### A table of mean nearest-neighbour distance and formation energy for crystals that contain niobium

The table below lists the mean nearest-neighbour distance and formation energy of 13 crystals that contain niobium, all calculated with LDA in ABINIT.

```
crystal       structure  mean nearest-neighbour distance (Å)  formation energy (eV/atom)
NbAl               Cmmm                                2.779                       -0.30
TaNbMo2          P4/mmm                                2.747                       -0.17
NbWMo2          Heusler                                2.725                       -0.11
TiNbMo2         Heusler                                2.717                       -0.12
TaNbNi2          P4/mmm                                2.647                       -0.19
NbGaPt     half-Heusler                                2.578                       -0.62
NbSi2            P6_422                                2.557                       -0.64
NbP           rock salt                                2.497                       -0.71
Ta2NbN3           P-6m2                                2.194                       -1.62
K2TaNbO6          Fm-3m                                2.134                       -2.99
KLiTaNbO6         F-43m                                2.121                       -2.90
Sr2NbAlO6         Fm-3m                                2.056                       -3.43
Nb2VB6             R-3m                                1.942                       -0.76
```

The formation energy tends to follow the mean nearest-neighbour distance, being higher for most crystals whose mean nearest-neighbour distance is larger. NbAl and TiNbMo2 run against this tendency. Although the mean nearest-neighbour distance of NbAl is larger, 2.779 Å as against 2.717 Å, its formation energy (-0.30 eV/atom) is lower than that of TiNbMo2 (-0.12 eV/atom). The mean nearest-neighbour distance is largest for NbAl (2.779 Å) and smallest for Nb2VB6 (1.942 Å). Whether every one of these crystals can actually be made is not something these calculations show, and some are known only on paper.